# Crystals that contain sulfur, band gap, formation energy and volume per atom

Calculated band gap, formation energy and volume per atom of 8 crystals that contain sulfur are given below. Method: PBEsol+D3. Program: GPAW.

| crystal | band gap (eV) | formation energy (eV/atom) | volume per atom (Å³) |
|---|---|---|---|
| GaIn5Se5S (P3m1) | 0.3 | -0.517 | 26.608 |
| In4Se3S (P3m1) | 0.5 | -0.522 | 27.299 |
| In2SeS (R3m) | 0.5 | -0.552 | 26.273 |
| GaAgSeS (I2_12_12_1) | 0.6 | -0.505 | 22.055 |
| Al4Se3S (P3m1) | 1.0 | -0.718 | 23.303 |
| GaInS2 (P-3m1) | 1.0 | -0.650 | 23.007 |
| ZnIn4CdS8 (F-43m) | 1.3 | -0.748 | 21.377 |
| In2CdS4 (spinel) | 1.3 | -0.744 | 22.146 |

The volume per atom of In4Se3S, 27.299 Å³, is the largest in the table. That of ZnIn4CdS8, 21.377 Å³, is the smallest. The table shows a tendency toward a smaller volume per atom in crystals with a larger band gap. Compare Al4Se3S and GaAgSeS: band gap 1.0 eV against 0.6 eV, volume per atom 23.303 Å³ against 22.055 Å³. Here the larger band gap comes with a volume per atom that is larger. Mean volume per atom: 25.108 Å³ for the 5 crystals that contain selenium, 22.177 Å³ for the rest.

PBEsol+D3 usually gives band gaps below measured values.